Below are the minimum direct gaps of 8 crystals of space group I4_1/a. They were calculated, not measured. The method was LAK, and the program was VASP. Each crystal structure was first relaxed with r2SCAN. The present values were calculated afterwards. The column of mean atomic mass was not calculated. It is derived from each formula.

| crystal | mean atomic mass (u) | minimum direct gap (eV) |
|---|---|---|
| ZrGeO4 | 38 | 4.9 |
| CaMoO4 | 33 | 3.8 |
| KTcO4 | 33 | 3.7 |
| ZnMoO4 | 38 | 2.4 |
| NbO2 | 42 | 1.0 |
| ZnCu2O4 | 37 | 1.0 |
| KTcS4 | 44 | 0.9 |
| KTcSe4 | 75 | 0.3 |

Sorted by minimum direct gap, the table starts with KTcSe4 at 0.3 eV. It ends with ZrGeO4 at 4.9 eV. Crystals with a larger minimum direct gap mostly have a lower mean atomic mass. ZrGeO4 does not fit this pattern when set beside KTcO4. Its minimum direct gap is larger, 4.9 eV against 3.7 eV. Its mean atomic mass is higher, 38 u against 33 u. In the series KTcO4 3.7 eV, KTcS4 0.9 eV, KTcSe4 0.3 eV, one element moves down its group. The minimum direct gap falls at each step.